We calculated the net spin moment per atom and surface energy of 15 films with (100) faces. The calculations used PBEsol and were run in GPAW.

| crystal | crystal structure | film | net moment per atom (μB) | surface energy (J/m²) |
|---|---|---|---|---|
| Cr2AlB2(100) | Cmmm | 8.7 Å | 0.3 | 3.6 |
| FeCo3(100) | P2/m | 8.4 Å | 1.9 | 2.9 |
| Fe2Ni3(100) | C2/m | 10.7 Å | 1.5 | 2.8 |
| CrO2(100) | P4_2/mnm | 4.4 Å | 0.7 | 1.1 |
| InCo2Sb(100) | P2_1 | 9.9 Å | 0.4 | 1.3 |
| Mn2Cu3(100) | C2/m | 3.7 Å | 1.7 | 2.0 |
| VMnO4(100) | Cmmm | 9.4 Å | 0.6 | 0.9 |
| SrFePdGe2(100) | I-4m2 | 6.4 Å | 0.4 | 1.2 |
| MnAlGe(100) | P4/nmm | 5.8 Å | 0.8 | 1.7 |
| InFe2Sb(100) | P2_1 | 5.0 Å | 1.1 | 0.7 |
| Mn2SiGe(100) | P2_1 | 9.1 Å | 0.8 | 1.9 |
| CeFeSi(100) | P4/nmm | 8.0 Å | 0.0 | 1.6 |
| RbMnTe2(100) | I-4m2 | 6.5 Å | 1.0 | 0.4 |
| Fe2TeSe(100) | Pmmn | 5.8 Å | 0.8 | 0.9 |
| Tl2FeGeTe4(100) | I-42m | 12.3 Å | 0.5 | 0.2 |

At the top of the range in net spin moment per atom is FeCo3(100), with 1.9 μB. At the bottom is CeFeSi(100), with 0.0 μB. The surface energy does not follow the net spin moment per atom in any clear way here.